This table holds calculated surface energy and mean nearest-neighbour distance for 14 films that contain tantalum. The method is SevenNet-l3i5, the program SevenNet.

| crystal | crystal structure | film | surface energy (J/m²) | mean nearest-neighbour distance (Å) |
|---|---|---|---|---|
| HfTaC2(10-10) | R-3m | 5.5 Å | 3.5 | 2.10 |
| TaMoC2(11-20) | P-6m2 | 4.4 Å | 3.0 | 2.09 |
| ZrTa2C3(001) | Immm | 9.6 Å | 2.9 | 2.19 |
| TaNbP2(010) | Cm | 8.4 Å | 2.4 | 2.47 |
| TaAsP(001) | P2/m | 12.0 Å | 2.0 | 2.50 |
| MgTa2O6(001) | P4_2/mnm | 13.8 Å | 1.9 | 1.94 |
| TaMnAlIr(110) | F-43m | 4.3 Å | 1.9 | 2.48 |
| TaNb(110) | CsCl type | 9.3 Å | 1.9 | 2.77 |
| Ta2Mo2CN(100) | I-4m2 | 4.3 Å | 1.7 | 2.10 |
| TaVC2(110) | P4/mmm | 4.3 Å | 1.7 | 2.07 |
| TaNO(001) | P2_1/c | 10.1 Å | 1.5 | 1.98 |
| HfTa2Ge6(001) | C222 | 20.5 Å | 1.5 | 2.69 |
| Ta2O5(001) | C2/c | 8.0 Å | 1.3 | 1.85 |
| Ba2LaTaO6(010) | C2/m | 6.1 Å | 0.8 | 2.14 |

Here the mean nearest-neighbour distance says little about the surface energy. Similar mean nearest-neighbour distance does not mean similar surface energy: TaMoC2(11-20) and Ta2Mo2CN(100) have 2.09 Å and 2.10 Å, but 3.0 J/m² and 1.7 J/m². The mean nearest-neighbour distance is largest for TaNb(110) and smallest for Ta2O5(001), at 2.77 Å and 1.85 Å.